### Results for crystals that contain copper: density, maximum atomic spin moment and mean nearest-neighbour distance

For 6 crystals that contain copper, the density, maximum atomic spin moment and mean nearest-neighbour distance were calculated with r2SCAN using VASP 6.6.1, and the results are given below.

| crystal | structure | density (g/cm³) | max. spin moment of an atom (μB) | mean nearest-neighbour distance (Å) |
|---|---|---|---|---|
| Ti2Cr2CuAgS8 | Imm2 | 4.06 | 2.999 | 2.36 |
| FeCu3Se2S2 | Cmm2 | 4.87 | 3.030 | 2.28 |
| MgCdCu2O4 | Pm | 5.48 | 0.672 | 1.97 |
| FeCu | WC type | 8.42 | 2.843 | 2.52 |
| CoCu2Sn | Heusler | 9.27 | 1.505 | 2.61 |
| CoCuAgIr | P3m1 | 12.77 | 2.084 | 2.61 |

Of all entries, CoCuAgIr has the highest density, 12.77 g/cm³, and Ti2Cr2CuAgS8 the lowest, 4.06 g/cm³. Where the density is higher, the mean nearest-neighbour distance is usually larger too. Compare MgCdCu2O4 and Ti2Cr2CuAgS8: the density is 5.48 g/cm³ for MgCdCu2O4 and 4.06 g/cm³ for Ti2Cr2CuAgS8, yet the mean nearest-neighbour distance of MgCdCu2O4, 1.97 Å, is smaller than that of Ti2Cr2CuAgS8, 2.36 Å.